### Formation energy, net spin moment per atom and volume per atom of crystals of space group Cmmm that contain molybdenum

The values in the following table are the formation energy, net spin moment per atom and volume per atom of 6 crystals of space group Cmmm that contain molybdenum. I obtained them from PBEsol calculations carried out in GPAW.

```
crystal,formation energy (eV/atom),net moment per atom (μB),volume per atom (Å³)
HfTi2MoO8,-2.8484,0.166,11.11
CoMoSi4,-0.2767,0.114,12.75
FeMo,0.0911,0.000,13.20
MnMo,0.1221,0.650,13.23
Cr2MoO9,-1.4772,0.017,13.34
RhMoS2O2,-0.8589,0.143,13.99
```

The largest net spin moment per atom in the table belongs to MnMo (0.650 μB), the smallest to FeMo (0.000 μB). Sorting the crystals by volume per atom brings no clear order into their net spin moment per atom. MnMo and Cr2MoO9 have nearly the same volume per atom, 13.23 Å³ and 13.34 Å³, but clearly different net spin moments per atom: 0.650 μB and 0.017 μB.